Computed mean nearest-neighbour distance, maximum zone-centre phonon frequency without LO shift and longitudinal speed of sound: crystals that contain silver

We calculated the mean nearest-neighbour distance, maximum zone-centre phonon frequency without LO shift and longitudinal speed of sound for 15 crystals that contain silver and collected the results in the table below. The method was PET-OMat-S, and the program was UPET.

| crystal | structure | mean nearest-neighbour distance (Å) | max. phonon at Γ, no LO shift (cm⁻¹) | longitudinal speed of sound (km/s) |
|---|---|---|---|---|
| Cu3Ag3N2 | P-4m2 | 2.00 | 693 | 4.24 |
| MnFeAgO4 | Imma | 2.02 | 601 | 5.75 |
| CdCuAgSiSe4 | I-4 | 2.43 | 383 | 3.91 |
| Ni3Ag3Mo2 | Pm | 2.54 | 232 | 4.31 |
| CoCu4Ag | Cm | 2.56 | 238 | 4.54 |
| Ni2Cu3AgSn2 | R3m | 2.61 | 192 | 3.95 |
| CoAg2SiTe4 | I-4 | 2.63 | 312 | 3.30 |
| Ni3Ag4Mo | R3m | 2.65 | 254 | 4.32 |
| AgMo | P4/mmm | 2.67 | 198 | 4.64 |
| InCuAgPd | P3m1 | 2.72 | 201 | 3.61 |
| SrAg2BiP | I4mm | 2.84 | 175 | 3.10 |
| Mg3Ag2Te4 | P-43m | 2.84 | 244 | 3.21 |
| In4AgAu | P4/mmm | 2.91 | 133 | 2.87 |
| InAg9Sn2 | P-6m2 | 2.94 | 151 | 3.08 |
| HfAg3 | Cu3Au type | 3.00 | 124 | 3.38 |

The highest maximum zone-centre phonon frequency without LO shift in the table belonged to Cu3Ag3N2, with 693 cm⁻¹, and the lowest to HfAg3, with 124 cm⁻¹. As a rule, a higher maximum zone-centre phonon frequency without LO shift went along with a smaller mean nearest-neighbour distance in this table. The rule was a tendency, and it had exceptions. The trend did not hold for every pair. Mg3Ag2Te4 had the higher maximum zone-centre phonon frequency without LO shift (244 cm⁻¹ against 192 cm⁻¹), yet its mean nearest-neighbour distance (2.84 Å) was larger than that of Ni2Cu3AgSn2 (2.61 Å). Likewise, CoAg2SiTe4 had a higher maximum zone-centre phonon frequency without LO shift than Ni3Ag3Mo2 (312 cm⁻¹ versus 232 cm⁻¹). Its mean nearest-neighbour distance, however, was larger: we obtained 2.63 Å for CoAg2SiTe4 and 2.54 Å for Ni3Ag3Mo2.